For each of 12 films with (001) faces, the file records the density of states near the Fermi level and work function as calculated with LDA using SIESTA. The crystal structures had been relaxed beforehand with PBE, not with the method used for these calculations.

| crystal | crystal structure | film | DOS within 0.2 eV of the Fermi level (states/eV per atom) | work function (eV) |
|---|---|---|---|---|
| MnP(001) | Pnma | 8.8 Å | 0.743 | 5.03 |
| MnFe2CoNi2(001) | P2/m | 6.1 Å | 0.886 | 4.88 |
| NiGe(001) | Pnma | 8.8 Å | 0.523 | 4.64 |
| Ni2Ge(001) | Pnma | 10.9 Å | 0.544 | 4.58 |
| Cu4Pt(001) | Immm | 13.2 Å | 0.392 | 4.31 |
| NbW2Si6(001) | C2/m | 18.1 Å | 0.385 | 4.28 |
| ZrTe(001) | Pnma | 10.5 Å | 0.916 | 3.91 |
| HfP(001) | rock salt | 7.9 Å | 0.455 | 3.89 |
| Fe(001) | bcc | 9.9 Å | 1.207 | 3.82 |
| Zr2Hf3(001) | C2/m | 14.5 Å | 1.341 | 3.32 |
| HfTiN2(001) | Pmmn | 15.8 Å | 0.383 | 3.23 |
| TiNbN2(001) | I4_1/amd | 4.3 Å | 0.618 | 3.01 |

MnP(001) has the largest work function of all entries, at 5.03 eV. At the other end is TiNbN2(001), with 3.01 eV. Sorting by density of states near the Fermi level does not bring the values of work function into any recognisable order.